Calculations with PBEsol in VASP 6.6.1 gave the longitudinal speed of sound, volume per atom and bulk modulus of the 15 crystals that contain silicon listed here.

```
crystal	structure	longitudinal speed of sound (km/s)	volume per atom (Å³)	bulk modulus (GPa)
SiPb	NiAs type	3.2	24.28	57.07
Si3Sb4	P-43m	4.0	27.31	48.72
SrAu2Si2	I4/mmm	4.2	19.39	98.90
Sr6Si2SO	C2/m	4.3	28.76	41.22
Mg2SiSnAs4	I-4	4.7	25.43	56.45
HfPdRuSi2	I-4m2	5.7	15.10	202.30
Hf4Si3GeS4	I-42m	5.8	16.32	146.71
MgSiO3	Cm	6.3	9.91	83.51
HfTi3Ni4Si4	P-43m	6.8	14.41	169.47
MoSiGe	P3_212	7.0	14.04	200.09
HfSi2GeO8	C222	7.3	10.40	209.63
Si2CO6	C2	7.4	10.37	79.54
Si2GePbO8	C2/m	7.7	9.64	230.87
TiSi2C3	Cmc2_1	9.6	11.08	198.33
Si7SnC8	Pm	10.5	10.98	207.42
```

Crystals with a higher longitudinal speed of sound tended to have a higher bulk modulus as well. The tendency did not hold for Si2CO6 and HfPdRuSi2. With a higher longitudinal speed of sound (7.4 km/s against 5.7 km/s), Si2CO6 nevertheless had the lower bulk modulus of the two (79.54 GPa against 202.30 GPa). A mean bulk modulus of 196.82 GPa was found for the 4 crystals that contain germanium, compared with 112.99 GPa for the remainder.